### Computed distance to the site's neighbours and maximum atomic spin moment, point defects in crystals that contain strontium

For 11 point defects in crystals that contain strontium, the table shows distance to the site's neighbours and maximum atomic spin moment. These are results of PBE calculations run in VASP.

\begin{tabular}{lrrrr}
\hline
crystal & crystal structure & defect & mean distance to neighbours (Å) & max. spin moment of an atom (μB) \\
\hline
Sr & fcc & 6.25\% La & 4.17 & 0.312 \\
SrZrO3 & Pnma & 25\% Na & 2.82 & 0.115 \\
SrFeO3 & cubic perovskite & 25\% La & 2.69 & 2.811 \\
KSrCO3F & Amm2 & Bi-doped, +2\% biaxial strain in the (11-20) plane, cell of 28 atoms & 2.64 & 0.414 \\
SrRuO3 & Imma & 16.7\% Cl & 2.40 & 1.000 \\
BaSrHfTaO6 & F-43m & Cr-doped, cell of 40 atoms & 2.04 & 2.589 \\
SrLiTiH6 & F-43m & Cd-doped, cell of 36 atoms & 1.98 & 0.927 \\
Ba2SrTi3O9 & Cm & Fe-doped, cell of 30 atoms & 1.87 & 3.057 \\
SrRu2PbO6 & Imm2 & 4.17\% N & 1.81 & 1.280 \\
Sr2FeRuO6 & Fm-3m & 16.7\% N & 1.78 & 2.519 \\
Sr2FeO3F & P4/nmm & 8.33\% N & 1.74 & 3.588 \\
\hline
\end{tabular}

Crystals with a larger maximum atomic spin moment mostly have a smaller distance to the site's neighbours. Not every pair follows the tendency. SrFeO3 with 25% La has a larger maximum atomic spin moment than Cd-doped SrLiTiH6 (2.811 μB and 0.927 μB), but its distance to the site's neighbours is larger (2.69 Å and 1.98 Å).